Each row of the table is one of 6 crystals of space group P312 that contain oxygen. The columns give density and lattice parameter a, calculated with r2SCAN and the unnamed program.

| crystal | density (g/cm³) | a (Å) |
|---|---|---|
| Ag5SnPbO6 | 8.36 | 5.8529 |
| SrBiSbO6 | 6.21 | 5.4342 |
| BaBiAsO6 | 6.16 | 5.2775 |
| SrBiAsO6 | 6.06 | 5.2428 |
| GaBiTeO6 | 7.21 | 5.1633 |
| SrMnTeO6 | 5.02 | 5.0782 |

The density ranges from 5.02 g/cm³ for SrMnTeO6 to 8.36 g/cm³ for Ag5SnPbO6. So Ag5SnPbO6 has the highest value, and SrMnTeO6 has the lowest. The density and the lattice parameter a go roughly hand in hand here. A higher density generally comes with a larger lattice parameter a.

An exception to the trend: GaBiTeO6 has a higher density than BaBiAsO6 (7.21 g/cm³ against 6.16 g/cm³), but a smaller lattice parameter a (5.1633 Å against 5.2775 Å). Consider only the 3 crystals that contain strontium. Their mean density comes to 5.76 g/cm³. The remaining crystals give a mean of 7.24 g/cm³.